Survey of elastic constant C13 and maximum zone-centre phonon frequency without LO shift across crystals of space group I4mm

Calculations with PET-OMat-S in UPET 0.3.1 give the elastic constant C13 and maximum zone-centre phonon frequency without LO shift of 14 crystals of space group I4mm. The table collects the results.

| crystal | C13 (GPa) | max. phonon at Γ, no LO shift (cm⁻¹) |
|---|---|---|
| GaCuSn | 47 | 135.06 |
| ZrHfIn6 | 49 | 162.86 |
| SrRhGe3 | 62 | 229.12 |
| HfPdBi | 69 | 148.63 |
| HfTiCu2Ge2 | 80 | 256.48 |
| Nb2V2Si4As3P | 82 | 484.79 |
| Nb2VSi5Ge | 89 | 332.54 |
| TiVHg | 91 | 260.85 |
| VW2Si5Ge | 94 | 404.61 |
| NbVWSi6 | 98 | 393.03 |
| YSc2In2N5 | 114 | 595.37 |
| Ti2MoCN2 | 136 | 684.76 |
| CoNiRuSi6 | 138 | 360.74 |
| Ti2Nb2VN5 | 143 | 652.84 |

The maximum zone-centre phonon frequency without LO shift reaches its maximum for Ti2MoCN2 and its minimum for GaCuSn. The two values are 684.76 cm⁻¹ and 135.06 cm⁻¹. Crystals with a higher elastic constant C13 tend to have a higher maximum zone-centre phonon frequency without LO shift as well. The rule is not strict.

Compare CoNiRuSi6 and Nb2V2Si4As3P. The elastic constant C13 of CoNiRuSi6 is higher, at 138 GPa against 82 GPa. Yet its maximum zone-centre phonon frequency without LO shift is lower: 360.74 cm⁻¹ against 484.79 cm⁻¹. The 3 crystals that contain nitrogen have a mean maximum zone-centre phonon frequency without LO shift of 644.32 cm⁻¹. For the others, the mean is 288.06 cm⁻¹. In elastic constant C13, Ti2MoCN2 and CoNiRuSi6 are nearly alike, at 136 GPa and 138 GPa. In maximum zone-centre phonon frequency without LO shift they differ clearly, at 684.76 cm⁻¹ and 360.74 cm⁻¹. Such calculations do not settle whether these crystals can all be made. Some have only been described on paper.